### Crystals of space group C2/m that contain nitrogen, calculated effective hole mass, volume per atom and effective electron mass

Calculated with PBEsol in VASP 6.6.1: effective hole mass, volume per atom and effective electron mass for 12 crystals of space group C2/m that contain nitrogen.

| crystal | hole mass (mₑ) | volume per atom (Å³) | electron mass (mₑ) |
|---|---|---|---|
| Y2Al4GaInN8 | 0.51 | 10.50 | 0.210 |
| SiGe4SnN8 | 0.78 | 10.21 | 0.218 |
| Sc2AlN3 | 0.40 | 10.28 | 0.266 |
| Sc2GaN3 | 0.41 | 10.65 | 0.312 |
| Y2Sc2InN5 | 0.55 | 12.74 | 0.354 |
| Y3Ga2N5 | 0.49 | 12.88 | 0.390 |
| LaSc4InN6 | 0.50 | 12.64 | 0.434 |
| Sc3AlGa2N6 | 0.54 | 10.21 | 0.448 |
| YAl4N5 | 0.51 | 9.67 | 0.484 |
| Y2ScAlGa4N8 | 0.59 | 10.90 | 0.498 |
| Mg3ZnW4N8 | 0.43 | 9.68 | 0.696 |
| Ca2HgC3N6 | 0.87 | 14.16 | 1.318 |

Between effective hole mass and volume per atom the table shows no evident link. Crystals that contain aluminium (5 of them) average 10.31 Å³ in volume per atom. The others average 11.85 Å³.

These results do not tell whether every crystal here can be made, and some exist only on paper.